For 10 point defects in crystals that contain tellurium, the table gives the distance to the site's neighbours and change in volume per atom as calculated in SevenNet 0.13.0 at the SevenNet-l3i5 level.

```json
[
  {"crystal": "MgZn5Te2S4", "crystal structure": "P3m1", "defect": "25% N", "mean distance to neighbours (Å)": 2.37, "change in volume (%)": -3.6},
  {"crystal": "MgTe2", "crystal structure": "Pa-3", "defect": "As-doped, cell of 24 atoms", "mean distance to neighbours (Å)": 2.72, "change in volume (%)": -1.7},
  {"crystal": "MgCd2Te3", "crystal structure": "P3m1", "defect": "As-doped, cell of 24 atoms", "mean distance to neighbours (Å)": 2.62, "change in volume (%)": -1.4},
  {"crystal": "Hg8Te7Se", "crystal structure": "Pmm2", "defect": "6.25% Al", "mean distance to neighbours (Å)": 2.70, "change in volume (%)": -0.7},
  {"crystal": "Zr5Te4", "crystal structure": "I4/m", "defect": "6.67% Ta", "mean distance to neighbours (Å)": 3.13, "change in volume (%)": -0.7},
  {"crystal": "KLiTe", "crystal structure": "P4/nmm", "defect": "Ni-doped, +1.5% biaxial strain in the (001) plane, cell of 24 atoms", "mean distance to neighbours (Å)": 2.75, "change in volume (%)": -0.7},
  {"crystal": "Cr5Te8", "crystal structure": "P-3m1", "defect": "10% V", "mean distance to neighbours (Å)": 2.80, "change in volume (%)": -0.5},
  {"crystal": "HgTe", "crystal structure": "zinc blende", "defect": "6.25% Bi", "mean distance to neighbours (Å)": 2.87, "change in volume (%)": 0.1},
  {"crystal": "Mg2AlAgTe4", "crystal structure": "I-42m", "defect": "Sb-doped, cell of 40 atoms", "mean distance to neighbours (Å)": 2.74, "change in volume (%)": 0.2},
  {"crystal": "Ca4Te3Se", "crystal structure": "Pm-3m", "defect": "12.5% Bi", "mean distance to neighbours (Å)": 3.21, "change in volume (%)": 1.2}
]
```

Compared pair by pair, the crystal whose distance to the site's neighbours is larger usually has the larger change in volume per atom too. Zr5Te4 with 6.67% Ta and Sb-doped Mg2AlAgTe4 run counter to this tendency. The distance to the site's neighbours of Zr5Te4 with 6.67% Ta (3.13 Å) exceeds that of Sb-doped Mg2AlAgTe4 (2.74 Å), whereas the change in volume per atom of Zr5Te4 with 6.67% Ta (-0.7 %) is smaller than that of Sb-doped Mg2AlAgTe4 (0.2 %). Ca4Te3Se with 12.5% Bi has the largest change in volume per atom in the table, 1.2 %, and MgZn5Te2S4 with 25% N has the smallest change in volume per atom, -3.6 %.